Here we list maximum atomic spin moment, density of states near the Fermi level and Fermi velocity for 8 crystals of two elements. The calculations used PBE and were run in FLEUR. Structure relaxation was done with PBEsol prior to the calculations listed here. The column for mean atomic mass is taken from the formula. No calculation was needed for it.

```
crystal           mean atomic mass (u)  max. spin moment of an atom (μB)  DOS within 0.2 eV of the Fermi level (states/eV per atom)  mean Fermi velocity (×10⁵ m/s)
CoAg3 (Pmmm)                      95.6                              1.73                                                      0.963                             2.9
Co3Ir (P4/mmm)                    92.3                              1.72                                                      1.369                             2.9
Co3Ir (P-6m2)                     92.3                              1.73                                                      1.211                             2.7
CoMo3 (Immm)                      86.7                              1.13                                                      1.036                             3.7
CoAg (NiAs type)                  83.4                              1.81                                                      1.015                             3.4
Co3Ag (Pmmm)                      71.2                              1.73                                                      1.092                             2.8
Co3Pd (Pmmm)                      70.8                              1.83                                                      1.014                             3.0
FeCo (WC type)                    57.4                              0.00                                                      1.725                             2.5
```

Among these crystals, the maximum atomic spin moment of Co3Pd is largest, at 1.83 μB. The maximum atomic spin moment of FeCo is smallest, at 0.00 μB. The table shows a trend. Where the maximum atomic spin moment is larger, the density of states near the Fermi level is mostly lower. The trend does not hold for Co3Ir (P-6m2) and CoMo3. Maximum atomic spin moment: 1.73 μB for Co3Ir (P-6m2), 1.13 μB for CoMo3. Density of states near the Fermi level: 1.211 states/eV per atom for Co3Ir (P-6m2), 1.036 states/eV per atom for CoMo3. So Co3Ir (P-6m2) has the larger maximum atomic spin moment, but its density of states near the Fermi level is higher. CoAg3 and Co3Ir (P4/mmm) have nearly the same maximum atomic spin moment (1.73 μB and 1.72 μB). Their density of states near the Fermi level differs clearly: 0.963 states/eV per atom against 1.369 states/eV per atom.